Tabulated are calculated minimum direct gap and volume per atom (PBE, VASP 6.6.1) for 10 crystals of space group Ama2. Mean atomic masses are taken from the formulas rather than computed.

```
crystal	minimum direct gap (eV)	mean atomic mass (u)	volume per atom (Å³)
MgZnO2	1.87	30	12.829
Al2PbO4	3.96	46	14.762
CaMgO2	3.08	24	15.486
MgSnO2	1.54	44	15.812
KNbCu2Se4	1.46	72	27.130
BaCu2SnSe4	0.43	87	27.542
SnPb2S4	1.84	94	27.705
Sr2SnS4	2.49	60	27.858
CsCuAuCl3	1.13	83	31.618
CsAgAuCl3	2.01	91	34.497
```

Volume per atom and mean atomic mass tend to increase together across the table. Compared with BaCu2SnSe4, Sr2SnS4 has a larger volume per atom, 27.858 Å³ against 27.542 Å³, but a lower mean atomic mass, 60 u against 87 u. For SnPb2S4 and Sr2SnS4, the volumes per atom are close (27.705 Å³, 27.858 Å³), the mean atomic masses distinctly apart (94 u, 60 u).